For 17 point defects in crystals that contain tellurium, change in volume per atom and distance to the site's neighbours were computed at the PET-MAD-S 1.6+D3(BJ) level using UPET and are summarized in the table.

| crystal | crystal structure | defect | change in volume (%) | mean distance to neighbours (Å) |
|---|---|---|---|---|
| Ga2TeSe | R3m | Cl-doped, −0.5% biaxial strain in the (0001) plane, cell of 28 atoms | 0.2 | 2.625 |
| Sb4Te3Se3 | P-1 | As-doped, cell of 30 atoms | -0.7 | 2.727 |
| Mo2TeS3 | P-6m2 | Sb-doped, cell of 36 atoms | 0.1 | 2.755 |
| CdHgTeS | R3m | As-doped, cell of 28 atoms | 0.5 | 2.559 |
| GaTlTeSe | R3m | Br-doped, cell of 28 atoms | 0.6 | 2.703 |
| As2Te3 | C2/m | Ge-doped, cell of 30 atoms | -0.2 | 2.901 |
| WTeSe | P6_3mc | P-doped, cell of 24 atoms | -0.7 | 2.418 |
| ZnCdHgTe3 | P1 | Sb-doped, cell of 36 atoms | -0.2 | 2.643 |
| GaCuTe2 | I-42d | Cd-doped, cell of 40 atoms | 1.9 | 2.789 |
| ZnTe | wurtzite | Mg-doped, cell of 36 atoms | 0.9 | 2.735 |
| CdHg2Te3 | Imm2 | Zn-doped, cell of 30 atoms | -1.4 | 2.645 |
| HgTe | zinc blende | Zn-doped, cell of 32 atoms | -1.4 | 2.646 |
| Mo4Te3Se2S3 | Cm | Sb-doped, cell of 24 atoms | 0.1 | 2.768 |
| ZnCdTe2 | R3m | 25% Al | -1.5 | 2.672 |
| WMoTeS3 | P3m1 | I-doped, cell of 24 atoms | 0.0 | 2.730 |
| Cs2Te5 | Cmcm | 25% Ba | -5.1 | 3.743 |
| Sb2Te3 | R-3m | 4.76% As | -1.7 | 2.970 |

Distance to the site's neighbours varies independently of change in volume per atom across the listed crystals, as far as the table shows.